Table of formation energy and mean nearest-neighbour distance for crystals of three elements

Below are the formation energy and mean nearest-neighbour distance for 12 crystals of three elements. I obtained every value from PBEsol calculations run in Quantum ESPRESSO.

```
crystal,formation energy (eV/atom),mean nearest-neighbour distance (Å)
PtRhMo6 (Pm-3),-0.065,2.530
Cu4I3Cl (P-43m),-0.288,2.426
CsZnP (P-6m2),-0.419,2.794
BaSrAu10 (P6/mmm),-0.428,2.880
GaInS3 (P6_3/mmc),-0.525,2.446
YScIr4 (F-43m),-0.742,2.768
Ta4CN (P-3),-0.868,2.153
InCuO2 (P3m1),-0.897,2.052
TaNb2N3 (P-3m1),-1.171,2.181
IrWO4 (P-42_1m),-1.391,1.951
MgSnO3 (R-3),-2.139,2.046
NaVO3 (C2/c),-2.346,1.810
```

Broadly, a crystal with a larger mean nearest-neighbour distance also has a higher formation energy in these results. The trend does not hold for BaSrAu10 and PtRhMo6. Although the mean nearest-neighbour distance of BaSrAu10 is larger (2.880 Å compared with 2.530 Å), its formation energy of −0.428 eV/atom is lower than the −0.065 eV/atom of PtRhMo6.

YScIr4 and Cu4I3Cl break the tendency as well. In my results YScIr4 has the larger mean nearest-neighbour distance, 2.768 Å against 2.426 Å for Cu4I3Cl, while its formation energy of −0.742 eV/atom is lower than the −0.288 eV/atom I obtained for Cu4I3Cl. PtRhMo6 comes out with the highest formation energy in the table, −0.065 eV/atom, while the lowest formation energy, −2.346 eV/atom, belongs to NaVO3. InCuO2 and MgSnO3 have nearly the same mean nearest-neighbour distance (2.052 Å and 2.046 Å), yet their formation energy differs clearly, at −0.897 eV/atom against −2.139 eV/atom. Among the crystals that contain oxygen, 4 in all, the formation energy averages −1.693 eV/atom, against −0.563 eV/atom for the others.